Tabulated ionisation energy and minimum direct gap for films with (11-20) faces

Here we turn to 17 films with (11-20) faces. Their ionisation energy and minimum direct gap, as listed in the table, come from calculations with HSE06 performed in VASP. The crystal structures had been relaxed beforehand with r2SCAN.

| crystal | crystal structure | film | ionisation energy (eV) | minimum direct gap (eV) |
|---|---|---|---|---|
| LiSbO3(11-20) | R-3 | 10.4 Å | 8.54 | 3.935 |
| CaSb2O6(11-20) | P-31m | 5.3 Å | 8.08 | 3.966 |
| Be4CdSe2S3(11-20) | R3m | 3.6 Å | 7.09 | 4.298 |
| MgO(11-20) | wurtzite | 9.9 Å | 6.73 | 4.649 |
| MgZnO2(11-20) | R3m | 9.7 Å | 6.61 | 3.621 |
| ZnCdO2(11-20) | R3m | 3.4 Å | 6.36 | 3.126 |
| Al4Sb3As(11-20) | R3m | 6.4 Å | 5.47 | 0.758 |
| AlGa2SbAs2(11-20) | P3m1 | 6.2 Å | 5.43 | 0.952 |
| GaHgSbTe(11-20) | R3m | 8.9 Å | 5.22 | 1.496 |
| Pb2TeS(11-20) | R-3m | 8.7 Å | 5.04 | 1.843 |
| ScGaN2(11-20) | P3m1 | 5.0 Å | 5.01 | 2.624 |
| ScAlN2(11-20) | R3m | 6.6 Å | 4.93 | 2.984 |
| LaCuO2(11-20) | R-3m | 5.7 Å | 4.33 | 3.049 |
| Sc3AlN4(11-20) | R-3m | 6.2 Å | 4.26 | 2.481 |
| ZnMoN2(11-20) | P6_3/mmc | 7.2 Å | 4.23 | 0.749 |
| SrGe2(11-20) | CdI2 type | 4.1 Å | 3.85 | 0.809 |
| Li5NCl2(11-20) | R-3m | 3.6 Å | 3.76 | 2.063 |

The minimum direct gap ranges from 0.749 eV for ZnMoN2(11-20) to 4.649 eV for MgO(11-20). A larger minimum direct gap generally goes along with a higher ionisation energy in this table. Counter to this trend, the minimum direct gap of LaCuO2(11-20) (3.049 eV) is larger than that of Al4Sb3As(11-20) (0.758 eV), and yet the ionisation energy of LaCuO2(11-20) (4.33 eV) is lower than that of Al4Sb3As(11-20) (5.47 eV).